The maximum shift of a host atom and outward shift of the neighbours given here for 12 point defects in crystals that contain aluminium came from PET-OMAD-S calculations run in UPET.

\begin{tabular}{lrrrr}
\hline
crystal & crystal structure & defect & max. shift of a host atom (Å) & mean outward shift of neighbours (Å) \\
\hline
AlIn2SbP2 & I4mm & Sb-on-P antisite (next to 5 In), cell of 30 atoms & 1.690 & 0.32 \\
CaAlAs & P3m1 & Al vacancy, cell of 26 atoms & 0.659 & -0.19 \\
Al3In2Sb2As3 & Cm & In vacancy (next to 4 As), cell of 29 atoms & 0.404 & -0.37 \\
AlGa5P2N4 & P3m1 & Ga vacancy (site 2 of 5), cell of 35 atoms & 0.389 & 0.31 \\
Al12W & Im-3 & W-on-Al antisite, cell of 26 atoms & 0.147 & -0.04 \\
NbAl6W & P4/mmm & Nb vacancy, cell of 31 atoms & 0.130 & -0.03 \\
YAl6GaN8 & Pm & Ga-on-Al antisite (site 1 of 6), cell of 32 atoms & 0.067 & 0.05 \\
Al2GaN3 & Cmc2\_1 & Al-on-Ga antisite, cell of 48 atoms & 0.050 & -0.05 \\
AlIr & P3m1 & Al vacancy (site 3 of 4), −3\% biaxial strain in the (0001) plane, cell of 31 atoms & 0.045 & -0.01 \\
AlAs & rock salt & As-on-Al antisite, cell of 54 atoms & 0.041 & 0.04 \\
Al3CuAg2 & P3m1 & Cu-on-Al antisite (next to 3 Ag and 9 Al), cell of 24 atoms & 0.039 & -0.02 \\
NbAl10Mo & R-3 & Mo-on-Nb antisite, cell of 48 atoms & 0.024 & -0.02 \\
\hline
\end{tabular}

No clear connection between the maximum shift of a host atom and the outward shift of the neighbours appeared in these data. Of all entries, the Sb-on-P antisite in AlIn2SbP2 had the largest maximum shift of a host atom, at 1.690 Å, and the Mo-on-Nb antisite in NbAl10Mo the smallest, at 0.024 Å.